Here we compare 16 crystals that contain tantalum in terms of their density and mean nearest-neighbour distance. The values were computed with SevenNet-l3i5, using SevenNet. It should be kept in mind that the mean atomic mass follows from the formula alone and is not a computed result.

```json
[
  {"crystal": "HfTa2NbC4 (C2/m)", "density (g/cm³)": 12.2, "mean nearest-neighbour distance (Å)": 2.230, "mean atomic mass (u)": 85.17},
  {"crystal": "TaNbP2 (Pmma)", "density (g/cm³)": 8.7, "mean nearest-neighbour distance (Å)": 2.515, "mean atomic mass (u)": 83.95},
  {"crystal": "TaV3B4 (Pm)", "density (g/cm³)": 8.1, "mean nearest-neighbour distance (Å)": 2.039, "mean atomic mass (u)": 47.13},
  {"crystal": "TiTaC2 (P-6m2)", "density (g/cm³)": 8.3, "mean nearest-neighbour distance (Å)": 2.116, "mean atomic mass (u)": 63.21},
  {"crystal": "Ba2TiTaO6 (P4/mmm)", "density (g/cm³)": 7.2, "mean nearest-neighbour distance (Å)": 2.188, "mean atomic mass (u)": 59.95},
  {"crystal": "Ta4Co6CuRh (Cm)", "density (g/cm³)": 13.0, "mean nearest-neighbour distance (Å)": 2.492, "mean atomic mass (u)": 103.65},
  {"crystal": "Ba2YTaO6 (Fm-3m)", "density (g/cm³)": 6.8, "mean nearest-neighbour distance (Å)": 2.240, "mean atomic mass (u)": 64.05},
  {"crystal": "Cs2TaNbO6 (P4/mmm)", "density (g/cm³)": 7.3, "mean nearest-neighbour distance (Å)": 2.244, "mean atomic mass (u)": 63.57},
  {"crystal": "Ta2Nb2CN3 (Cm)", "density (g/cm³)": 11.4, "mean nearest-neighbour distance (Å)": 2.198, "mean atomic mass (u)": 75.22},
  {"crystal": "TaBrO2 (P4/mmm)", "density (g/cm³)": 6.0, "mean nearest-neighbour distance (Å)": 2.128, "mean atomic mass (u)": 73.21},
  {"crystal": "TaMo3 (Fm-3m)", "density (g/cm³)": 11.8, "mean nearest-neighbour distance (Å)": 2.775, "mean atomic mass (u)": 117.20},
  {"crystal": "HfTa2C3 (Immm)", "density (g/cm³)": 13.7, "mean nearest-neighbour distance (Å)": 2.243, "mean atomic mass (u)": 96.07},
  {"crystal": "NaTaO3 (cubic perovskite)", "density (g/cm³)": 6.6, "mean nearest-neighbour distance (Å)": 2.157, "mean atomic mass (u)": 50.39},
  {"crystal": "TaNbN2 (Pmma)", "density (g/cm³)": 11.5, "mean nearest-neighbour distance (Å)": 2.225, "mean atomic mass (u)": 75.47},
  {"crystal": "Ta2NbP3 (P-62m)", "density (g/cm³)": 9.5, "mean nearest-neighbour distance (Å)": 2.539, "mean atomic mass (u)": 91.29},
  {"crystal": "Ta2VSi6 (Fmmm)", "density (g/cm³)": 7.6, "mean nearest-neighbour distance (Å)": 2.626, "mean atomic mass (u)": 64.59}
]
```

There is a general tendency for the mean atomic mass to be higher where the mean nearest-neighbour distance is larger. One exception is Ta2VSi6: its mean nearest-neighbour distance of 2.626 Å is larger than that of HfTa2NbC4 (2.230 Å), but its mean atomic mass, 64.59 u, is lower than the 85.17 u of HfTa2NbC4.